The table lists 8 crystals with the bcc structure with their lattice parameter a and density. All values were calculated with PBE+D3(BJ) in VASP.

| crystal | a (Å) | density (g/cm³) |
|---|---|---|
| Ca | 4.31 | 1.66 |
| Pb | 3.93 | 11.33 |
| Ta | 3.29 | 16.95 |
| W | 3.16 | 19.32 |
| Ir | 3.09 | 21.70 |
| Zn | 3.07 | 7.52 |
| Cu | 2.83 | 9.26 |
| Fe | 2.81 | 8.40 |

Here the lattice parameter a does not follow the density in any clear way. Of all entries, Ca has the largest lattice parameter a (4.31 Å). At the other end stands Fe, with 2.81 Å.